# A table of volume per atom and density for crystals that contain strontium

We used SevenNet 0.13.0 with SevenNet-l3i5 to calculate the volume per atom and density of 10 crystals that contain strontium. The table shows what came out. The mean atomic mass in the table is not a calculated result, since it follows directly from the formula.

```
crystal,structure,mean atomic mass (u),volume per atom (Å³),density (g/cm³)
SrMg2As2,P-3m1,57.21,25.598,3.71
Sr2ZrTiO6,P4mm,41.03,13.748,4.96
SrCaTiRuO6,Pmmm,37.26,12.120,5.11
SrCaWMoO8,I-4,44.62,14.467,5.12
SrMnO3,P6_3/mmc,38.11,12.281,5.15
Sr2TiNbO6,I4/m,41.20,12.904,5.30
BaSrO2,P4/mmm,64.24,20.060,5.32
Sr3TiNb2O9,P-3m1,42.70,13.219,5.36
Sr4CdHgGe2,R-3m,101.09,30.463,5.51
SrHfTi2O6,R32,45.78,11.810,6.44
```

Looking at the volume per atom, the two ends are Sr4CdHgGe2 (30.463 Å³) and SrHfTi2O6 (11.810 Å³). In general, the volume per atom and the mean atomic mass go up together, although not in every case. This does not hold for Sr2ZrTiO6 and SrHfTi2O6, though: the volume per atom of Sr2ZrTiO6 is larger (13.748 Å³ compared with 11.810 Å³), yet its mean atomic mass is lower than that of SrHfTi2O6 (41.03 u compared with 45.78 u).